## Computed values for crystals that contain silicon: mean nearest-neighbour distance, maximum zone-centre phonon frequency without LO shift and formation energy

Below, the mean nearest-neighbour distance, maximum zone-centre phonon frequency without LO shift and formation energy of 11 crystals that contain silicon are shown. These values were obtained from PBEsol calculations in GPAW 26.7.0.

```json
[
  {"crystal": "Sc2Si2O7", "structure": "Fd-3m", "mean nearest-neighbour distance (Å)": 1.849, "max. phonon at Γ, no LO shift (cm⁻¹)": 863, "formation energy (eV/atom)": -3.20},
  {"crystal": "Si5SnC6", "structure": "P31m", "mean nearest-neighbour distance (Å)": 1.908, "max. phonon at Γ, no LO shift (cm⁻¹)": 860, "formation energy (eV/atom)": -0.05},
  {"crystal": "Si3Ge", "structure": "P2/m", "mean nearest-neighbour distance (Å)": 2.361, "max. phonon at Γ, no LO shift (cm⁻¹)": 495, "formation energy (eV/atom)": 0.02},
  {"crystal": "Si5Ge3", "structure": "P3m1", "mean nearest-neighbour distance (Å)": 2.384, "max. phonon at Γ, no LO shift (cm⁻¹)": 482, "formation energy (eV/atom)": 0.03},
  {"crystal": "CdCuAgSiSe4", "structure": "I-4", "mean nearest-neighbour distance (Å)": 2.399, "max. phonon at Γ, no LO shift (cm⁻¹)": 396, "formation energy (eV/atom)": -0.34},
  {"crystal": "Si2GeSn", "structure": "Pmm2", "mean nearest-neighbour distance (Å)": 2.450, "max. phonon at Γ, no LO shift (cm⁻¹)": 448, "formation energy (eV/atom)": 0.10},
  {"crystal": "NaIrSi3", "structure": "I4mm", "mean nearest-neighbour distance (Å)": 2.510, "max. phonon at Γ, no LO shift (cm⁻¹)": 410, "formation energy (eV/atom)": -0.27},
  {"crystal": "FeRu2Si", "structure": "Heusler", "mean nearest-neighbour distance (Å)": 2.532, "max. phonon at Γ, no LO shift (cm⁻¹)": 308, "formation energy (eV/atom)": -0.35},
  {"crystal": "SiGeSn2", "structure": "Pmm2", "mean nearest-neighbour distance (Å)": 2.551, "max. phonon at Γ, no LO shift (cm⁻¹)": 341, "formation energy (eV/atom)": 0.11},
  {"crystal": "TaSi2", "structure": "I4/mmm", "mean nearest-neighbour distance (Å)": 2.670, "max. phonon at Γ, no LO shift (cm⁻¹)": 350, "formation energy (eV/atom)": -0.50},
  {"crystal": "NaAlSi", "structure": "P4/nmm", "mean nearest-neighbour distance (Å)": 2.747, "max. phonon at Γ, no LO shift (cm⁻¹)": 399, "formation energy (eV/atom)": -0.10}
]
```

Of all entries, the maximum zone-centre phonon frequency without LO shift of Sc2Si2O7 is highest (863 cm⁻¹). That of FeRu2Si is lowest (308 cm⁻¹). In most cases, a higher maximum zone-centre phonon frequency without LO shift goes with a smaller mean nearest-neighbour distance. Exceptions may occur. NaAlSi is an exception. Its maximum zone-centre phonon frequency without LO shift is higher than that of FeRu2Si (399 cm⁻¹ against 308 cm⁻¹). Yet its mean nearest-neighbour distance, 2.747 Å, is larger than that of FeRu2Si, 2.532 Å. NaIrSi3 and CdCuAgSiSe4 form a further exception. Maximum zone-centre phonon frequency without LO shift: 410 cm⁻¹ for NaIrSi3, 396 cm⁻¹ for CdCuAgSiSe4. So the higher maximum zone-centre phonon frequency without LO shift belongs to NaIrSi3. Mean nearest-neighbour distance: 2.510 Å for NaIrSi3, 2.399 Å for CdCuAgSiSe4. Against the tendency, the mean nearest-neighbour distance of NaIrSi3 is larger.